# Crystals of space group Pmmm: lattice parameter c, isotopically pure lattice thermal conductivity at 300 K and lattice parameter b

Below are PBEsol results for 8 crystals of space group Pmmm. The calculations were run in the unnamed plane-wave code and give the lattice parameter c, isotopically pure lattice thermal conductivity at 300 K and lattice parameter b of each crystal.

| crystal | c (Å) | lattice thermal conductivity at 300 K, single isotopes (W/(m K)) | b (Å) |
|---|---|---|---|
| Hf3GeO8 | 6.7559 | 11.2 | 6.684 |
| GeSnO4 | 6.5561 | 14.6 | 6.512 |
| GeSn3O8 | 6.6688 | 18.9 | 6.605 |
| Ge3SnO8 | 6.4243 | 22.8 | 6.379 |
| TiGe3O8 | 6.3525 | 23.8 | 6.338 |
| SiGe3O8 | 6.2026 | 35.9 | 6.164 |
| SiGeO4 | 6.1144 | 36.1 | 6.098 |
| Si3GeO8 | 6.0340 | 48.2 | 6.006 |

Of all crystals listed, Si3GeO8 has the highest isotopically pure lattice thermal conductivity at 300 K (48.2 W/(m K)). Hf3GeO8 has the lowest isotopically pure lattice thermal conductivity at 300 K (11.2 W/(m K)). There is an inverse tendency between isotopically pure lattice thermal conductivity at 300 K and lattice parameter c. Crystals with a higher isotopically pure lattice thermal conductivity at 300 K mostly show a smaller lattice parameter c. The trend does not hold for GeSn3O8 and GeSnO4. GeSn3O8 has a higher isotopically pure lattice thermal conductivity at 300 K than GeSnO4 (18.9 W/(m K) and 14.6 W/(m K)). Its lattice parameter c of 6.6688 Å is still larger than the 6.5561 Å of GeSnO4. Splitting the table helps here. The 3 crystals that contain silicon average 40.1 W/(m K) in isotopically pure lattice thermal conductivity at 300 K, and the rest average 18.3 W/(m K).